The table lists net spin moment per atom and density of states near the Fermi level for 8 films that contain iron, all calculated with HSE06 in the unnamed plane-wave code. All structures come from an earlier relaxation with PBEsol, a different method.

| crystal | crystal structure | film | net moment per atom (μB) | DOS within 0.2 eV of the Fermi level (states/eV per atom) |
|---|---|---|---|---|
| Fe2Co3(0001) | – | 10 Å, Fe at the surface | 2.26 | 0.567 |
| AlGa2Fe4(001) | – | 10 Å, Ga at the surface | 1.46 | 0.260 |
| InFe4Sn3(10-11) | – | 8 Å, In at the surface | 1.37 | 0.336 |
| Fe2B(100) | I4/mcm | 10.0 Å | 1.69 | 0.238 |
| AlIn2Fe4(001) | – | 10 Å, In at the surface | 1.54 | 0.405 |
| FeSn(10-11) | – | 8 Å, Sn at the surface | 1.35 | 0.284 |
| Fe2Si(11-20) | P-3m1 | 7.8 Å | 1.70 | 0.275 |
| Fe4GeSn3(10-11) | – | 8 Å, Ge at the surface | 1.34 | 0.265 |

No clear link between the net spin moment per atom and the density of states near the Fermi level can be seen here. At the top of the range, Fe2Co3(0001) reaches a density of states near the Fermi level of 0.567 states/eV per atom. At the bottom stands Fe2B(100) with 0.238 states/eV per atom.